Formation energy and lattice parameter a for crystals of space group Imma that contain fluorine

Calculations with PBE+U in VASP 6.6.1 gave the formation energy and lattice parameter a shown here. The set covers 12 crystals of space group Imma that contain fluorine. The column of mean atomic mass needs no calculation. The formula fixes it.

\begin{tabular}{lrrr}
\hline
crystal & mean atomic mass (u) & formation energy (eV/atom) & a (Å) \\
\hline
KNi3F7 & 31.65 & -2.417 & 6.99 \\
KCdNiF6 & 36.02 & -2.411 & 7.22 \\
KMnAlF6 & 26.11 & -3.432 & 7.24 \\
KVNiF6 & 29.19 & -2.925 & 7.24 \\
KTiFeF6 & 28.53 & -3.175 & 7.26 \\
Mn3AgF7 & 36.88 & -2.589 & 7.43 \\
KInNiF6 & 36.29 & -2.734 & 7.44 \\
Li2ZnCoF7 & 24.65 & -2.614 & 7.46 \\
CrFeAg2F7 & 41.51 & -2.274 & 7.47 \\
CrInAg2F7 & 46.87 & -2.245 & 7.61 \\
GaCoAu2F7 & 59.60 & -1.840 & 7.68 \\
CrTl2FeF7 & 59.05 & -2.576 & 7.72 \\
\hline
\end{tabular}

In most cases, where the lattice parameter a is larger, the mean atomic mass is higher. Not all pairs follow the trend. Li2ZnCoF7 has a larger lattice parameter a than KCdNiF6 (7.46 Å vs. 7.22 Å). Its mean atomic mass is lower, though: 24.65 u vs. 36.02 u.